# Table of electron affinity, ionisation energy and minimum direct gap for films with (11-20) faces

Table lists 10 films with (11-20) faces with electron affinity, ionisation energy and minimum direct gap, calculated with PBEsol in VASP. Geometry from a prior relaxation with PBE.

```
crystal	crystal structure	film	electron affinity (eV)	ionisation energy (eV)	minimum direct gap (eV)
Ga2BiSb(11-20)	R3m	8.9 Å	4.1	4.31	0.427
ZnBe3Te2S2(11-20)	R3m	9.6 Å	3.7	5.41	2.193
ScAlO3(11-20)	R3c	10.2 Å	2.9	6.74	3.872
Ge2SnTeSe2(11-20)	P3m1	8.3 Å	4.1	4.90	0.876
LiScS2(11-20)	R-3m	5.5 Å	3.9	4.91	1.005
LiNbO3(11-20)	R3c	10.4 Å	3.6	6.71	3.106
ZnCdSeS(11-20)	P3m1	6.1 Å	4.0	5.97	1.970
AlBPN(11-20)	P3m1	9.5 Å	3.5	5.07	1.551
AlInSbAs(11-20)	R3m	6.5 Å	4.8	4.98	0.300
BaCd2TeC(11-20)	P3m1	4.4 Å	2.8	3.47	0.803
```

In most rows a larger minimum direct gap goes with a higher ionisation energy. Ge2SnTeSe2(11-20) vs AlInSbAs(11-20): the minimum direct gap of Ge2SnTeSe2(11-20) is larger (0.876 eV vs 0.300 eV), its ionisation energy lower (4.90 eV vs 4.98 eV). Contrary to the trend. ScAlO3(11-20) has the largest minimum direct gap in the table, 3.872 eV. AlInSbAs(11-20) has the smallest, 0.300 eV.